# Crystals of three elements: density of states near the Fermi level and Fermi velocity

Calculations with rev-vdW-DF2 in VASP gave the density of states near the Fermi level and Fermi velocity of 7 crystals of three elements shown in the table. Before the property calculations, each structure was relaxed with PBEsol. The mean atomic mass listed for each crystal follows directly from its formula.

```
crystal                DOS within 0.2 eV of the Fermi level (states/eV per atom)  mean Fermi velocity (×10⁵ m/s)  mean atomic mass (u)
Nb2VRe (P2/m)                                                              0.744                            5.14                 105.7
TaNbC2 (P-6m2)                                                             0.815                            3.40                  74.5
NiMoSi (half-Heusler)                                                      1.182                            2.07                  60.9
MnGaNi2 (Heusler)                                                          0.678                            4.19                  60.5
NbNiSi (half-Heusler)                                                      0.926                            3.13                  59.9
Ni2GeP (P-6m2)                                                             0.520                            5.40                  55.2
VNiSi (half-Heusler)                                                       1.342                            1.43                  45.9
```

The highest Fermi velocity in the table is that of Ni2GeP (5.40 ×10⁵ m/s), the lowest that of VNiSi (1.43 ×10⁵ m/s). Fermi velocity and density of states near the Fermi level tend to move in opposite directions across the table.

Nb2VRe and MnGaNi2 do not follow this tendency. The Fermi velocity of Nb2VRe is higher (5.14 ×10⁵ m/s vs. 4.19 ×10⁵ m/s), yet its density of states near the Fermi level is higher than that of MnGaNi2 (0.744 states/eV per atom vs. 0.678 states/eV per atom). Crystals that contain silicon (3 entries) have a mean Fermi velocity of 2.21 ×10⁵ m/s, the others one of 4.53 ×10⁵ m/s.